## Calculated band gap and effective electron mass of crystals that contain bismuth

The table below gives the band gap and effective electron mass of 17 crystals that contain bismuth, calculated with PBEsol in SIESTA 5.4.2. The crystal structures had been relaxed beforehand with r2SCAN.

```
crystal                band gap (eV)  electron mass (mₑ)
KNaNbBiO6 (F-43m)                0.4               0.254
Na2NbBiO6 (Fm-3m)                0.6               0.262
Cs2AgBiI5Br (I4mm)               0.8               0.211
Cs2AgBiI4Br2 (I4/mmm)            0.9               0.225
Cs2AgBiI2Br4 (I4/mmm)            1.0               0.250
ScBiO3 (R3m)                     1.0               0.311
Ca4BiAsO (Cmcm)                  1.0               0.229
TaBiO4 (P-4m2)                   1.1               0.851
Ca8BiAs3O2 (Amm2)                1.2               0.243
NbPb2BiO6 (Pmm2)                 1.4               0.531
Li2TaBiO6 (R3)                   1.5               0.800
BiSbO3 (R-3)                     2.0               0.735
La2AlBiO6 (C2/m)                 2.4               1.189
LaAl2BiO6 (I-42m)                2.5               0.291
Ba2TaBiO6 (R-3)                  2.5               0.465
LaAl2BiO6 (P4/mmm)               2.9               0.402
NaLiHf4Bi2O12 (Pm)               3.4               0.858
```

Crystals with a larger band gap tend, on the whole, to have a larger effective electron mass as well. An exception can be seen in LaAl2BiO6 (I-42m), whose band gap (2.5 eV) is larger than that of TaBiO4 (1.1 eV), while its effective electron mass (0.291 mₑ) is smaller than that of TaBiO4 (0.851 mₑ). Taking separately the 3 crystals that contain aluminium, I find a mean band gap of 2.6 eV, compared with 1.3 eV for the other crystals.